Table of minimum direct gap and electron affinity: films with (11-20) faces

This table holds calculated minimum direct gap and electron affinity for 11 films with (11-20) faces. The method is LDA, and the program is VASP.

| crystal | crystal structure | film | minimum direct gap (eV) | electron affinity (eV) |
|---|---|---|---|---|
| GaInN2(11-20) | – | 8 Å, In at the surface | 0.78 | 4.9 |
| Al2Ga5In3N10(11-20) | – | 8 Å, Al at the surface | 1.10 | 4.7 |
| InCuO2(11-20) | P6_3/mmc | 6.6 Å | 0.43 | 4.6 |
| CdPbTe2(11-20) | R-3m | 8.7 Å | 0.86 | 4.5 |
| ZnSiN2(11-20) | R3m | 9.1 Å | 1.21 | 4.4 |
| ZnCdPF(11-20) | P-6m2 | 4.0 Å | 2.37 | 4.2 |
| CaZn2Sb2(11-20) | P-3m1 | 6.6 Å | 0.63 | 3.9 |
| ZnTe(11-20) | wurtzite | 6.4 Å | 2.22 | 3.8 |
| ZnS(11-20) | R3m | 5.6 Å | 2.66 | 3.7 |
| SiGeSn2(11-20) | R3m | 4.2 Å, H-capped | 1.79 | 3.5 |
| Mg2SeS(11-20) | R3m | 6.1 Å | 2.72 | 3.5 |

Crystals with a larger minimum direct gap mostly have a smaller electron affinity. Al2Ga5In3N10(11-20) and CaZn2Sb2(11-20) break the pattern. The minimum direct gap of Al2Ga5In3N10(11-20) is larger (1.10 eV against 0.63 eV), but its electron affinity is larger (4.7 eV against 3.9 eV). For the 3 crystals that contain indium, the mean electron affinity comes to 4.7 eV. The remaining crystals give 3.9 eV.